Results for crystals of space group P3m1: heat capacity at 300 K and elastic constant C11

Below, the heat capacity at 300 K and elastic constant C11 are listed for 15 crystals of space group P3m1. These values were obtained from calculations with PET-OMAD-S in UPET.

<table>
<tr><th>crystal</th><th>isobaric heat capacity at 300 K (J/(K·mol of atoms))</th><th>C11 (GPa)</th></tr>
<tr><td>MoSi3C4</td><td>15.54</td><td>383.2</td></tr>
<tr><td>GaAlN2</td><td>16.75</td><td>347.2</td></tr>
<tr><td>YScInN3</td><td>20.73</td><td>335.3</td></tr>
<tr><td>AlIn2N3</td><td>18.57</td><td>238.5</td></tr>
<tr><td>MgZn2O3</td><td>19.64</td><td>208.5</td></tr>
<tr><td>Si7C</td><td>19.28</td><td>162.9</td></tr>
<tr><td>GaAlP2</td><td>21.40</td><td>141.4</td></tr>
<tr><td>Al3SbP2</td><td>21.59</td><td>113.8</td></tr>
<tr><td>MgZn2S3</td><td>22.39</td><td>110.8</td></tr>
<tr><td>Zn2TeS</td><td>23.56</td><td>98.0</td></tr>
<tr><td>Al2SbAs</td><td>22.58</td><td>96.9</td></tr>
<tr><td>BaGaSnH</td><td>20.49</td><td>93.4</td></tr>
<tr><td>MgZn2Se3</td><td>23.53</td><td>90.6</td></tr>
<tr><td>MgCd2TeS2</td><td>23.44</td><td>73.7</td></tr>
<tr><td>MgZn2Te3</td><td>23.95</td><td>70.7</td></tr>
</table>

The elastic constant C11 and the heat capacity at 300 K broadly run in opposite directions: the crystals with a higher elastic constant C11 mostly have a lower heat capacity at 300 K. Against this tendency, YScInN3 has a higher elastic constant C11 than Si7C (335.3 GPa against 162.9 GPa) and still a higher heat capacity at 300 K (20.73 J/(K·mol of atoms) against 19.28 J/(K·mol of atoms)). The mean heat capacity at 300 K is 23.65 J/(K·mol of atoms) among the 3 crystals that contain tellurium and 20.21 J/(K·mol of atoms) among the others. Of all crystals listed, MgZn2Te3 has the highest heat capacity at 300 K, at 23.95 J/(K·mol of atoms), and MoSi3C4 the lowest, at 15.54 J/(K·mol of atoms).

These results say nothing about whether each crystal can be made, and some of the crystals exist only on paper.